### Computed effective electron mass, effective hole mass, lattice parameter a and band gap of crystals of space group Pc that contain selenium

For 7 crystals of space group Pc that contain selenium, the table gives the effective electron mass, effective hole mass, lattice parameter a and band gap that VASP yields at the r2SCAN level.

\begin{tabular}{lrrrr}
\hline
crystal & electron mass (mₑ) & hole mass (mₑ) & a (Å) & band gap (eV) \\
\hline
Li2AlGaSe4 & 0.3 & 0.5 & 6.8039 & 3.0 \\
Li2MgSnSe2S2 & 0.4 & 0.7 & 6.5994 & 2.7 \\
Li2MgSnSe3S & 0.4 & 0.7 & 6.6854 & 2.5 \\
Li2MgSnSe4 & 0.4 & 0.6 & 6.7923 & 2.4 \\
ZnCd3Se4 & 0.1 & 0.3 & 6.9634 & 1.2 \\
NaIn2AgSe4 & 0.1 & 0.4 & 7.3117 & 0.9 \\
Cd2Pb2TeSe2S & 0.2 & 0.7 & 7.4496 & 0.8 \\
\hline
\end{tabular}

- The table places Cd2Pb2TeSe2S at the top in lattice parameter a, with 7.4496 Å, and Li2MgSnSe2S2 at the bottom, with 6.5994 Å.
- Where the lattice parameter a is larger, the effective electron mass is usually smaller.
- One exception involves Cd2Pb2TeSe2S and ZnCd3Se4. The lattice parameter a of Cd2Pb2TeSe2S is larger (7.4496 Å against 6.9634 Å), but its effective electron mass is larger (0.2 mₑ against 0.1 mₑ).
- For the 4 crystals that contain lithium, the mean lattice parameter a is 6.7203 Å, while the remaining crystals average 7.2416 Å.

The calculations do not tell whether each of these crystals can actually be made. Some of them exist only on paper.